Crystals that contain carbon, maximum zone-centre phonon frequency without LO shift, density and volume per atom

For 9 crystals that contain carbon I ran PBE calculations in the unnamed plane-wave code to get the maximum zone-centre phonon frequency without LO shift, density and volume per atom. The values are in the table. The mean atomic mass is not a result of the calculations. It follows from the formula.

```
crystal          mean atomic mass (u)  max. phonon at Γ, no LO shift (cm⁻¹)  density (g/cm³)  volume per atom (Å³)
Pt2BC2 (I4/mmm)                    85                                1504.1            13.17                 10.72
Ge3C (P2/m)                        57                                 925.5             5.22                 18.29
K4GeCS6 (P-62m)                    36                                 859.4             2.04                 29.33
Si6GeSnC6 (R3m)                    31                                 855.2             4.11                 12.45
NbBC2 (R3m)                        32                                 772.8             5.14                 10.31
WSiC2 (P6_3mc)                     59                                 760.1             8.32                 11.78
Si3Ge4Sn2C (Cm)                    62                                 666.9             4.77                 21.75
Hf2W2C3 (R-3m)                    109                                 659.6            14.11                 12.79
Ge2C (P-3m1)                       52                                 620.4             5.50                 15.82
```

The maximum zone-centre phonon frequency without LO shift of Pt2BC2, 1504.1 cm⁻¹, is the highest maximum zone-centre phonon frequency without LO shift here, while that of Ge2C, 620.4 cm⁻¹, is the lowest maximum zone-centre phonon frequency without LO shift. I find no clear relation between the density and the maximum zone-centre phonon frequency without LO shift in this table.